Young's modulus, c-axis phonon-limited electron mobility at 300 K, c-axis phonon-limited hole mobility at 300 K and lattice parameter a across crystals of space group P-4m2 that contain nitrogen

Here are 7 crystals of space group P-4m2 that contain nitrogen. We calculated their Young's modulus, c-axis phonon-limited electron mobility at 300 K, c-axis phonon-limited hole mobility at 300 K and lattice parameter a with PBEsol, using Quantum ESPRESSO 7.5. For the mobility, the bands were fitted to HSE06 in VASP, and the electron–phonon couplings come from a GGA in Quantum ESPRESSO.

| crystal | Young's modulus (GPa) | c-axis phonon-limited electron mobility at 300 K (cm²/(V s)) | c-axis phonon-limited hole mobility at 300 K (cm²/(V s)) | a (Å) |
|---|---|---|---|---|
| AlB3N4 | 594.98 | 512 | 45 | 2.6655 |
| B2PN | 491.38 | 70 | 190 | 2.8859 |
| InBN2 | 292.60 | 686 | 82 | 2.9201 |
| GaAl3N4 | 290.27 | 631 | 23 | 3.1194 |
| GaInN2 | 189.93 | 2689 | 106 | 3.3391 |
| ScInN2 | 119.70 | 500 | 50 | 3.4934 |
| YGaN2 | 91.15 | 531 | 59 | 3.4593 |

For the Young's modulus, the two ends are AlB3N4 at 594.98 GPa and YGaN2 at 91.15 GPa. Now compare the Young's modulus with the lattice parameter a. A higher Young's modulus mostly comes with a smaller lattice parameter a. Here's an exception. The Young's modulus of ScInN2, 119.70 GPa, is higher than the 91.15 GPa of YGaN2. Even so, the lattice parameter a of ScInN2 is larger: 3.4934 Å, where YGaN2 has 3.4593 Å.